Crystals that contain indium: band gaps

The table holds calculated band gaps. It covers 8 crystals that contain indium. The method is PBE, and the program is GPAW. The structures used here come from an earlier relaxation with PBEsol. The mean atomic mass is not a result of the calculations. It follows from the formula.

| crystal | structure | band gap (eV) | mean atomic mass (u) |
|---|---|---|---|
| ScInN2 | P2/m | 1.606 | 47 |
| Al2In2BAs5 | Cm | 0.408 | 67 |
| InAgS2 | I-42d | 0.371 | 72 |
| In2Fe2SeC | P4mm | 0.000 | 72 |
| AlIn3As2P2 | Pm | 0.543 | 73 |
| Nb2InC | P6_3/mmc | 0.000 | 78 |
| InSe | I4/mcm | 0.000 | 97 |
| InBi | NiAs type | 0.000 | 162 |

The band gaps mostly run against the mean atomic masses. A crystal with a higher mean atomic mass usually has a smaller band gap. AlIn3As2P2 and InAgS2 are one exception to this. The mean atomic mass of AlIn3As2P2 is higher (73 u against 72 u). Its band gap is larger (0.543 eV against 0.371 eV).